### Computed maximum zone-centre phonon frequency without LO shift, formation energy, minimum optical phonon frequency and mean nearest-neighbour distance for a set of crystals of space group Cmcm

What follows is a table of maximum zone-centre phonon frequency without LO shift, formation energy, minimum optical phonon frequency and mean nearest-neighbour distance for 20 crystals of space group Cmcm, computed with UPET 0.3.1 at the PET-OMat-S level.

\begin{tabular}{lrrrr}
\hline
crystal & max. phonon at Γ, no LO shift (cm⁻¹) & formation energy (eV/atom) & min. optical phonon at Γ (cm⁻¹) & mean nearest-neighbour distance (Å) \\
\hline
CsInCl2 & 151.4 & -1.5073 & -46.1 & 3.1693 \\
CsAu2Cl3 & 288.7 & -0.8432 & -33.6 & 2.7036 \\
VB & 777.3 & -0.8399 & 285.6 & 2.0151 \\
BaBi2 & 105.3 & -0.5889 & -97.4 & 3.3931 \\
TiV2C & 536.2 & -0.3999 & 181.4 & 2.2187 \\
CoB & 679.0 & -0.3653 & 184.5 & 1.9512 \\
Ta2AlC3 & 699.7 & -0.3193 & 110.4 & 2.1732 \\
Fe3NiB2 & 523.5 & -0.2794 & 129.7 & 2.1340 \\
LuCrGe2 & 333.6 & -0.2056 & -94.0 & 2.5373 \\
ThZn4Co & 239.1 & -0.1900 & 37.8 & 2.5891 \\
Mo3B & 559.6 & -0.1845 & 136.7 & 2.3286 \\
Na9Pb4 & 165.8 & -0.1566 & 12.2 & 3.2590 \\
CuAgAu2Sn2 & 171.6 & -0.1011 & 23.0 & 2.7501 \\
WSiGe & 359.8 & -0.0975 & 123.6 & 2.6533 \\
AgPdSi2 & 417.3 & -0.0668 & 41.5 & 2.5308 \\
CaSi6 & 442.4 & -0.0535 & 49.2 & 2.4888 \\
TaCoCu & 370.7 & -0.0112 & -31.5 & 2.5135 \\
AgBi2 & 97.0 & 0.1199 & 34.5 & 3.0818 \\
CoRu & 329.4 & 0.1426 & 136.9 & 2.4190 \\
Co6Rh & 323.7 & 0.2480 & -73.7 & 2.3561 \\
\hline
\end{tabular}

There is no evident connection between the formation energy and the maximum zone-centre phonon frequency without LO shift of the crystals listed here. The formation energy is highest for Co6Rh, with 0.2480 eV/atom, and lowest for CsInCl2, with -1.5073 eV/atom.

In the phonon tables, a negative frequency stands for an imaginary one, and its presence means that the structure is not stable in the form given.